The table below lists 15 crystals that contain calcium with their band gap, longitudinal speed of sound and elastic constant C11. All of these values come from PBEsol calculations run in the unnamed code.

```
crystal    structure  band gap (eV)  longitudinal speed of sound (km/s)  C11 (GPa)
CaFeO2        P4/mmm            0.0                                7.13        314
Ca3BPO3     P6_3/mmc            2.4                                6.98        166
Ca4P2O        I4/mmm            1.1                                6.94        149
Ca6SiGeO2     P4/mmm            0.0                                6.67        137
BaCaSn2O6     P4/mmm            1.3                                6.59        297
BaCaHf2O6     P4/mmm            3.6                                6.22        354
Ca6SeS5        P-62m            2.3                                6.16        104
SrCaCu2P2      P-3m1            0.0                                5.65        182
Ba2CaWO6        I4/m            2.9                                5.17        199
CaRu4Sn6       I-42m            0.0                                4.86        192
CaWO4         I4_1/a            4.1                                4.47        144
CaLiGa         P-6m2            0.0                                4.01         61
CaMgBiF       P4/nmm            0.6                                3.69         85
CaLiBi        P4/nmm            0.7                                3.51         78
BaCa3          Fm-3m            0.0                                3.31         20
```

The elastic constant C11 is highest for BaCaHf2O6 (354 GPa) and lowest for BaCa3 (20 GPa). If you sort by longitudinal speed of sound, the elastic constant C11 tends to climb along with it. It is a tendency, not a strict rule. One pair that breaks the pattern is Ca6SiGeO2 and Ba2CaWO6. The longitudinal speed of sound of Ca6SiGeO2 is 6.67 km/s and that of Ba2CaWO6 is 5.17 km/s, yet the elastic constant C11 of Ca6SiGeO2, 137 GPa, is lower than the 199 GPa of Ba2CaWO6. Ca6SiGeO2 and BaCaSn2O6 have nearly the same longitudinal speed of sound, 6.67 km/s and 6.59 km/s, but their elastic constant C11 differs clearly: 137 GPa against 297 GPa.

One thing to remember about PBEsol is that its band gaps are usually smaller than measured ones.